This entry records the minimum direct gaps of 13 crystals that contain tungsten. The values came from rev-vdW-DF2 calculations run in Quantum ESPRESSO. The mean atomic mass in the table was not calculated in these runs. It follows from the formula.

| crystal | structure | minimum direct gap (eV) | mean atomic mass (u) |
|---|---|---|---|
| WMo3O12 | Cm | 2.466 | 41.5 |
| WSiSb2O8 | Pm | 2.210 | 48.6 |
| WSiAs2O8 | Pm | 2.182 | 40.8 |
| WSiBi2O8 | Pm | 1.913 | 63.2 |
| WS2 | P6_3/mmc | 1.798 | 82.7 |
| WMo2S6 | P3m1 | 1.530 | 63.1 |
| W2SeS3 | P2_1/m | 1.388 | 90.5 |
| W4TeSe3S4 | Pm | 1.133 | 102.3 |
| W2TeS3 | P3m1 | 1.030 | 98.6 |
| WMoBr4O4 | Pm | 0.992 | 66.3 |
| WBr2O2 | Pmma | 0.726 | 75.1 |
| W3MoTe2Se6 | P-6m2 | 0.528 | 114.7 |
| W2Mo2Te5S3 | Pm | 0.300 | 107.8 |

In most cases, a crystal with a higher mean atomic mass showed a smaller minimum direct gap. W2SeS3 and WMoBr4O4 were one exception. Although W2SeS3 had the higher mean atomic mass (90.5 u, against 66.3 u for WMoBr4O4), its minimum direct gap of 1.388 eV was larger than the 0.992 eV of WMoBr4O4.